**Results for crystals that contain tellurium: density, longitudinal speed of sound, transverse speed of sound and formation energy**

Using SIESTA 5.4.2 with vdW-DF-C09, I calculated the density, longitudinal speed of sound, transverse speed of sound and formation energy of 8 crystals that contain tellurium, and these are the values.

```
crystal,density (g/cm³),longitudinal speed of sound (km/s),transverse speed of sound (km/s),formation energy (eV/atom)
Li2SiTe3 (Imm2),3.99,3.23,1.6,-0.47
Zn2TeSe (P3m1),5.54,4.15,2.0,-0.40
In3AgSb2Te2 (P-4m2),5.70,3.38,1.7,-0.09
Ge3Te2Se (P3m1),5.89,4.13,2.4,-0.19
GaInTe5 (I-4),6.07,2.85,1.6,-0.20
Cs2HgTe (Heusler),6.09,2.36,1.2,-0.91
In2Te5 (I4/m),6.13,2.69,1.5,-0.19
BaCd2TeC (P3m1),6.61,3.65,2.0,-0.01
```

Most crystals with a higher longitudinal speed of sound also have a higher transverse speed of sound. An exception to this tendency: Zn2TeSe has a longitudinal speed of sound of 4.15 km/s, above the 4.13 km/s of Ge3Te2Se, but its transverse speed of sound (2.0 km/s) is lower than that of Ge3Te2Se (2.4 km/s). At the top of the range in longitudinal speed of sound is Zn2TeSe with 4.15 km/s, at the bottom Cs2HgTe with 2.36 km/s.